Calculations with PET-MAD-S 1.6 in UPET gave the volume per atom and density of the 13 crystals that contain lithium listed here. Unlike the other columns, the mean atomic mass was obtained from the formula alone.

| crystal | mean atomic mass (u) | volume per atom (Å³) | density (g/cm³) |
|---|---|---|---|
| LiPb2IO6 (Fm-3m) | 64.42 | 12.846 | 8.3 |
| LiTaO3 (P2_1/c) | 47.18 | 11.993 | 6.5 |
| LiLu4CuAg2S8 (Cm) | 77.66 | 21.185 | 6.1 |
| LiBeBi (P6_3/mmc) | 74.98 | 20.916 | 6.0 |
| Li2Al3Ag3 (Pmmm) | 52.30 | 15.755 | 5.5 |
| LiNiO2 (I4_1/amd) | 24.41 | 7.986 | 5.1 |
| Li2GePbSe4 (I-4) | 76.20 | 27.899 | 4.5 |
| Li3AgSe2 (R-3m) | 47.77 | 17.665 | 4.5 |
| Li4TaAlO6 (Amm2) | 27.64 | 10.506 | 4.4 |
| Li3Ag (Cu3Au type) | 32.17 | 16.929 | 3.2 |
| BaLi4N2 (I4_1/amd) | 27.59 | 14.782 | 3.1 |
| Li8GeO6 (P6_3cm) | 14.94 | 9.211 | 2.7 |
| NaLiP2F12 (R-3m) | 19.99 | 13.239 | 2.5 |

- LiPb2IO6 had the highest density in the table (8.3 g/cm³), and NaLiP2F12 had the lowest density (2.5 g/cm³).
- Crystals with a higher mean atomic mass mostly had a higher density as well.
- One exception was Li2GePbSe4: its mean atomic mass was higher than that of LiTaO3 (76.20 u against 47.18 u), yet its density was lower (4.5 g/cm³ against 6.5 g/cm³).
- The volume per atom explained why Li2GePbSe4 was less dense than LiTaO3 in spite of its heavier atoms. It was 27.899 Å³ for Li2GePbSe4 and only 11.993 Å³ for LiTaO3.

Some of these crystals exist only on paper, and calculations of this kind did not establish whether all of them can be made.